### Crystals that contain oxygen and their volume per atom, refractive index and density

The table below covers 7 crystals that contain oxygen. The volume per atom, refractive index and density in it were calculated with PBEsol, using Quantum ESPRESSO.

```
crystal    structure  volume per atom (Å³)  long-wavelength refractive index  density (g/cm³)
SrTiO3          Amm2                11.819                               2.5              5.2
ZnBe3O4        I-42m                 7.942                               1.9              4.1
Zr2HfTiO8        P-1                12.034                               2.4              6.2
SiO2          P6_222                13.744                               1.5              2.4
K2TeO3           P-3                19.824                               1.7              3.5
TiO2            Pbca                10.604                               2.7              4.2
TiO2        P4_2/mnm                10.343                               2.8              4.3
```

- For refractive index, the two ends are TiO2 (P4_2/mnm) at 2.8 and SiO2 at 1.5.
- If you sort by refractive index, you'll see that the density mostly goes up along with it, so a higher refractive index tends to come with a higher density.
- Not every crystal fits, though. TiO2 (Pbca) has a refractive index of 2.7 against 2.4 for Zr2HfTiO8, but its density, at 4.2 g/cm³, is lower than the 6.2 g/cm³ of Zr2HfTiO8.
- The 4 crystals that contain titanium have a mean refractive index of 2.6, and the rest have one of 1.7.